### Calculated band gaps for crystals that contain lutetium

The rows hold 13 crystals that contain lutetium. Their band gaps are calculated values, obtained with revPBE in GPAW. The geometries come from an earlier relaxation with PBEsol. Mean atomic mass comes from the formula alone, not from the calculations.

```
crystal,structure,mean atomic mass (u),band gap (eV)
LaLuTaAsO8,Cm,58.15,2.66
LuS,rock salt,103.52,0.00
LuS,NiAs type,103.52,0.00
LuScGa2O6,P-3m1,45.54,2.71
LuCuPI,P3m1,99.10,1.48
LuTiGe,P4/nmm,98.49,0.00
LuCuIN,P3m1,94.86,1.28
Lu2BiP,R-3m,147.47,0.00
LuGa2BiO6,P-3m1,61.94,1.75
LuScBiP,P2/m,114.97,0.00
LuCuAsI,P3m1,110.08,1.24
LuTaO4,P-4m2,69.99,2.05
LuYAl2O6,P4/mmm,41.38,3.05
```

Split the table. The 5 crystals that contain oxygen average 2.44 eV in band gap, the remaining ones 0.50 eV. Sort the rows by band gap, and the mean atomic mass mostly falls. One exception is LuCuAsI. Its band gap is larger than that of LuTiGe, 1.24 eV against 0.00 eV. Yet its mean atomic mass is higher, 110.08 u against 98.49 u.